Project table of point defects in crystals that contain germanium with substitution energy and density of states near the Fermi level

Below are calculated substitution energy and density of states near the Fermi level for 9 point defects in crystals that contain germanium. The method throughout is PBEsol, and the code is VASP.

```
crystal,crystal structure,defect,substitution energy (eV),DOS within 0.4 eV of the Fermi level (states/eV per atom)
Hf2SiGeTe2,P-4m2,"Sn-doped, cell of 24 atoms",3.5,0.3
MgGePb2N4,I-4,"In-doped, cell of 32 atoms",0.8,0.2
Hf8Al3Ge,P422,"In-doped, cell of 24 atoms",0.8,0.8
Pt2SiGe,Pmc2_1,"As-doped, cell of 32 atoms",0.8,0.3
Ge3Sn2,Cm,"In-doped, cell of 30 atoms",0.4,0.1
Hf6Ni16Ge7,Fm-3m,"As-doped, cell of 29 atoms",0.0,0.6
TiVSiGe,Pm,"Ga-doped, −0.8% biaxial strain in the (010) plane, cell of 24 atoms",0.0,0.7
Ni4Pt4Si5Ge3,Pm,"Co-doped, cell of 32 atoms",-0.2,0.3
Ge7C,P3m1,"Si-doped, cell of 32 atoms",-0.3,0.1
```

We see no clear connection between the substitution energy and the density of states near the Fermi level in these crystals. Averaged over the 3 crystals that contain hafnium, the substitution energy is 1.4 eV, compared with 0.2 eV for the remaining ones.